**Summary of density, phonon-limited resistivity at 300 K, electron–phonon coupling constant and Fermi velocity in crystals that contain ruthenium**

Using ABINIT 10.8.3 with PBEsol, we computed the density, phonon-limited resistivity at 300 K, electron–phonon coupling constant and Fermi velocity of 6 crystals that contain ruthenium. The table summarizes the results.

```
crystal  structure  density (g/cm³)  resistivity from phonons at 300 K (μΩ cm)  electron–phonon coupling λ  mean Fermi velocity (×10⁵ m/s)
Al2NiRu    Heusler            7.125                                          7                       0.159                           4.477
ScRu     CsCl type            7.631                                          8                       0.446                           5.298
Al2RhRu    Heusler            8.170                                          3                       0.111                           7.817
Ti2RuMo    Heusler            8.290                                         10                       0.486                           4.845
TiAlRu2    Heusler            8.404                                         21                       0.478                           3.379
Ta3Ru        Fm-3m           16.367                                          9                       0.261                           5.250
```

Crystals with a higher density tend to have a higher phonon-limited resistivity at 300 K as well. Al2RhRu runs against this trend: its density is higher than that of Al2NiRu (8.170 g/cm³ against 7.125 g/cm³), yet its phonon-limited resistivity at 300 K, at 3 μΩ cm, is lower than the 7 μΩ cm of Al2NiRu.